**Calculated band gaps of crystals of space group C2/m that contain copper**

I calculated the band gaps of 10 crystals of space group C2/m that contain copper with r2SCAN, using the unnamed code, and put the results in the table below. The mean atomic mass column comes straight from the chemical formula, not from the calculations.

| crystal | mean atomic mass (u) | band gap (eV) |
|---|---|---|
| Cu3AuSn4 | 108 | 0.00 |
| NiCuPd2Sn4 | 101 | 0.00 |
| Al2Cu2Pt | 75 | 0.00 |
| ScIn2Cu3O6 | 47 | 1.39 |
| AlCu | 45 | 0.00 |
| Al4Cu3 | 43 | 0.00 |
| AlInCu2O4 | 42 | 1.28 |
| Ba2CuP2O8 | 41 | 1.38 |
| ScGa2Cu3O6 | 39 | 1.77 |
| ScAl2Cu3O6 | 32 | 2.38 |

- The band gap drops steadily along ScAl2Cu3O6 2.38 eV, ScGa2Cu3O6 1.77 eV, ScIn2Cu3O6 1.39 eV, where the only change is one element moving down the group.
- I see a tendency for a higher mean atomic mass to come with a smaller band gap, with a few entries that don't follow it.
- I'd point to ScIn2Cu3O6 and Al4Cu3 as one exception. The mean atomic mass is 47 u for ScIn2Cu3O6 and 43 u for Al4Cu3, while the band gap is 1.39 eV for ScIn2Cu3O6 and 0.00 eV for Al4Cu3, so the band gap of ScIn2Cu3O6 is larger despite its higher mean atomic mass.
- The mean band gap is 1.64 eV among the 5 crystals that contain oxygen, against 0.00 eV among those that don't.